# Band gap, density and mean nearest-neighbour distance of crystals that contain fluorine from calculation

Below are 13 crystals that contain fluorine. For each one, CP2K calculations at the PBE level give the band gap, density and mean nearest-neighbour distance shown.

```
crystal     structure  band gap (eV)  density (g/cm³)  mean nearest-neighbour distance (Å)
PbF2             Pnma           4.35            8.048                                2.456
CsWN2F         P4/mmm           0.00            8.003                                2.238
CdPb2F6        I4/mmm           3.37            7.234                                2.345
TaO2F        P4_2/mmc           2.07            6.411                                1.950
TlF3             R-3c           1.72            6.254                                2.218
Cs4PdPtF12       R-3m           1.66            4.380                                2.260
KTaF6        P4_2/mcm           6.49            3.895                                2.004
CaZnF4           Cmmm           4.88            3.527                                2.098
AlSbP2F2         P2/m           0.00            3.487                                2.067
KYF4             R-3m           7.12            3.412                                2.321
LiRuF6            R-3           1.20            3.281                                1.916
K6CrRhF12        R-3m           2.01            2.869                                2.258
LaSc2F9          Cmmm           5.78            2.779                                2.071
```

The band gap goes up and down with no clear dependence on the mean nearest-neighbour distance. If you average the band gap over the 3 crystals that contain potassium, you get 5.21 eV. For the remaining crystals you get 2.50 eV. Compare AlSbP2F2 with LaSc2F9. Their mean nearest-neighbour distances almost match, at 2.067 Å and 2.071 Å, while their band gaps differ clearly, at 0.00 eV and 5.78 eV. Volumes from PBE tend to come out a little too large, which makes the densities a little too low. Calculations like these leave open whether every crystal in the list can be made, and some of them exist only on paper.